The formation energy, band gap, density and volume per atom of 9 crystals of four elements were computed with revPBE in GPAW. The table collects the results.

| crystal | formation energy (eV/atom) | band gap (eV) | density (g/cm³) | volume per atom (Å³) |
|---|---|---|---|---|
| HfCd2SiO6 (Cm) | -1.862 | 1.84 | 7.5 | 11.69 |
| LuAlGa2O6 (R3) | -2.298 | 3.04 | 6.7 | 10.83 |
| AlGaInN3 (Imm2) | -0.025 | 1.12 | 6.6 | 10.64 |
| SrHfAl2O6 (P4/mmm) | -2.663 | 2.16 | 6.6 | 10.50 |
| Ba2LaPO6 (Fm-3m) | -2.475 | 4.28 | 6.2 | 14.55 |
| ScGaIn2O6 (R3) | -1.924 | 2.26 | 6.0 | 12.24 |
| AlGa3Bi2P2 (Amm2) | -0.129 | 0.00 | 5.5 | 27.23 |
| AlGa3Sb2P2 (Amm2) | -0.260 | 0.17 | 4.4 | 25.80 |
| Al5Ga3As7P (Cm) | -0.453 | 1.17 | 3.9 | 23.79 |

- Of all entries, AlGa3Bi2P2 has the largest volume per atom (27.23 Å³). SrHfAl2O6 has the smallest (10.50 Å³).
- In general, a higher density goes with a smaller volume per atom, with some exceptions.
- The tendency does not hold for HfCd2SiO6 and SrHfAl2O6. Although the density of HfCd2SiO6 is higher (7.5 g/cm³ against 6.6 g/cm³), its volume per atom is larger (11.69 Å³ against 10.50 Å³).
- The atoms of HfCd2SiO6 are heavier on average than those of SrHfAl2O6 (52.7 u and 41.6 u). This explains why HfCd2SiO6 is the denser crystal even though it has the larger volume per atom.
- Averaged over the 4 crystals that contain phosphorus, the volume per atom is 22.84 Å³. The other crystals average 11.18 Å³.

Whether every crystal here can be made is not shown by calculations of this kind. Some of them exist only on paper.